# Electronic permittivity, static permittivity, mean nearest-neighbour distance and maximum zone-centre phonon frequency without LO shift for crystals of two elements

Below are 7 crystals of two elements with their electronic permittivity, static permittivity, mean nearest-neighbour distance and maximum zone-centre phonon frequency without LO shift. Each value was computed in the unnamed code at the PBEsol+D3(BJ)-ATM level.

```
crystal    structure  electronic relative permittivity  static relative permittivity  mean nearest-neighbour distance (Å)  max. phonon at Γ, no LO shift (cm⁻¹)
MgS        rock salt                             5.536                            13                                 2.56                                   264
MgBr2         rutile                             3.731                             9                                 2.62                                   285
MgCl2         rutile                             3.118                             7                                 2.47                                   322
ThO2        fluorite                             4.914                            19                                 2.40                                   459
MgF2          rutile                             2.043                             5                                 1.98                                   511
BeS      zinc blende                             5.425                             7                                 2.08                                   596
MgH2          rutile                             4.187                            11                                 1.91                                  1516
```

A larger mean nearest-neighbour distance usually goes with a lower maximum zone-centre phonon frequency without LO shift in this table. Compare MgBr2 and MgS. MgBr2 has the larger mean nearest-neighbour distance, 2.62 Å against 2.56 Å. Its maximum zone-centre phonon frequency without LO shift, 285 cm⁻¹, is still higher than the 264 cm⁻¹ of MgS. MgF2 1.98 Å, MgCl2 2.47 Å, MgBr2 2.62 Å. Here one element moves down its group, and the mean nearest-neighbour distance rises each time. The mean nearest-neighbour distance is largest for MgBr2 and smallest for MgH2. The two values are 2.62 Å and 1.91 Å.